### Calculated electron affinity, ionisation energy and minimum direct gap of films with (110) faces

Listed in the table are the electron affinity, ionisation energy and minimum direct gap of 15 films with (110) faces, computed with HSE06 using the VASP 6.6.1 code. Keep in mind that a different method, PBEsol, was used to relax the crystal structures before these calculations were done.

\begin{tabular}{lrrrrr}
\hline
crystal & crystal structure & film & electron affinity (eV) & ionisation energy (eV) & minimum direct gap (eV) \\
\hline
SrZnTe2(110) & – & 9 Å, Zn at the surface & 5.394 & 6.147 & 0.75 \\
HgS(110) & zinc blende & 18.7 Å & 5.019 & 6.003 & 0.98 \\
AlAs(110) & zinc blende & 6.0 Å & 4.950 & 5.802 & 1.16 \\
BP(110) & zinc blende & 14.4 Å & 4.834 & 5.960 & 2.16 \\
TiO2(110) & C2/m & 10.7 Å & 3.979 & 8.320 & 4.40 \\
InAlN2(110) & I-42d & 6.6 Å & 3.884 & 5.968 & 2.47 \\
GaCuSe2(110) & I-42d & 9.9 Å & 3.817 & 5.868 & 2.06 \\
GaSb(110) & – & 9 Å, Sb at the surface & 3.711 & 4.894 & 1.72 \\
Pb4TeSe2S(110) & P4mm & 15.4 Å & 3.710 & 4.582 & 0.95 \\
ScPdSb(110) & half-Heusler & 11.1 Å & 3.696 & 3.952 & 0.31 \\
CdTe(110) & zinc blende & 11.6 Å & 3.570 & 5.714 & 2.14 \\
ZnCdTe2(110) & I-42d & 8.9 Å & 3.245 & 5.723 & 2.48 \\
Pb2SeS(110) & P4/mmm & 12.0 Å & 3.088 & 4.631 & 1.54 \\
Zn2TeSe(110) & – & 8 Å, Te at the surface & 2.937 & 5.547 & 2.61 \\
KH(110) & rock salt & 11.9 Å & 0.843 & 4.113 & 3.83 \\
\hline
\end{tabular}

Crystals with a higher ionisation energy tend to have a larger electron affinity as well, although the trend is not strict. Look at Zn2TeSe(110) and ScPdSb(110) to see that the rule is not strict: Zn2TeSe(110) has a higher ionisation energy (5.547 eV against 3.952 eV), but a smaller electron affinity (2.937 eV against 3.696 eV). Another exception is found with InAlN2(110) and AlAs(110). InAlN2(110) has the higher ionisation energy of the two (5.968 eV against 5.802 eV), yet its electron affinity is smaller than that of AlAs(110) (3.884 eV against 4.950 eV). Of all the crystals in the table, TiO2(110) has the highest ionisation energy, at 8.320 eV, and ScPdSb(110) the lowest ionisation energy, at 3.952 eV.